### Calculated minimum direct gap and formation energy for crystals of four elements

The minimum direct gap and formation energy given here for 10 crystals of four elements are results of PBE calculations carried out with SIESTA 5.4.2. The mean atomic mass is not a calculated result but follows from the formula.

```
crystal       structure  minimum direct gap (eV)  formation energy (eV/atom)  mean atomic mass (u)
Bi2Sb2Te3Se3         Cm                     0.48                       -0.27                 128.1
Zn2CdSnO4            Pm                     1.35                       -1.18                  53.2
Sc4GaB2N7            Cm                     1.08                       -1.28                  26.4
K2TiPbO4          I-4m2                     0.94                       -1.72                  49.7
TaCd2BiO6           R-3                     2.01                       -1.84                  71.1
Li2NbSbO6           R-3                     2.66                       -2.05                  32.5
HfSiGeO6             P2                     4.30                       -2.41                  41.7
Ba2NaReO6         Fm-3m                     1.93                       -2.52                  58.0
ZrHfSiO6           P3m1                     2.43                       -2.77                  43.8
Ba2SrZr3O9       P4/mmm                     3.40                       -3.41                  52.0
```

Bi2Sb2Te3Se3 has the highest formation energy of the table, -0.27 eV/atom, and Ba2SrZr3O9 the lowest, -3.41 eV/atom. Crystals with a higher formation energy tend to have a smaller minimum direct gap.

Zn2CdSnO4 does not follow this tendency. Compared with K2TiPbO4, it has the higher formation energy (-1.18 eV/atom against -1.72 eV/atom), but the larger minimum direct gap (1.35 eV against 0.94 eV). Li2NbSbO6 and Ba2NaReO6 also run counter to the tendency, since for Li2NbSbO6 a higher formation energy (-2.05 eV/atom vs. -2.52 eV/atom for Ba2NaReO6) is accompanied by a larger minimum direct gap (2.66 eV vs. 1.93 eV for Ba2NaReO6).